For 15 crystals that contain hafnium, the table gives the formation energies. These values come from calculations with PBE, carried out in CP2K. Unlike the other columns, the mean atomic mass needs no calculation beyond the chemical formula.

| crystal | structure | formation energy (eV/atom) | mean atomic mass (u) |
|---|---|---|---|
| Hf6In5 | P6_3/mmc | −0.191 | 150 |
| ZrHf3N2 | Amm2 | −1.290 | 109 |
| HfTa4WC6 | P3m1 | −0.639 | 97 |
| ZrHfTi2Re8 | P3m1 | −0.286 | 155 |
| HfPtSi | Pnma | −1.128 | 134 |
| Zr2HfSiO8 | P-4m2 | −2.958 | 43 |
| Hf2AsClO2 | P2_1 | −2.288 | 83 |
| HfNbSiGe | Pmmm | −0.346 | 93 |
| HfSiGe3SnP8 | Pm | 0.074 | 56 |
| Hf4Ti2SiGeO16 | Pmmm | −2.998 | 49 |
| Rb2HfI6 | Fm-3m | −1.376 | 123 |
| ZrHfGe2O8 | I-4 | −2.526 | 45 |
| Hf4Ti3C3N4 | I4mm | −1.474 | 68 |
| HfWO4 | P2_1 | −2.570 | 71 |
| CaHf2ZnO6 | P4/mmm | −2.706 | 56 |

Of all the crystals listed, HfSiGe3SnP8 has the highest formation energy (0.074 eV/atom) and Hf4Ti2SiGeO16 the lowest (−2.998 eV/atom). As a rule, though not a strict one, the crystals with a higher formation energy are also those with a higher mean atomic mass. HfSiGe3SnP8 does not fit this tendency: its formation energy is higher than that of Rb2HfI6 (0.074 eV/atom against −1.376 eV/atom), yet its mean atomic mass is lower (56 u against 123 u). If we separate out the 6 crystals that contain oxygen, their mean formation energy is −2.674 eV/atom, against −0.740 eV/atom for the rest.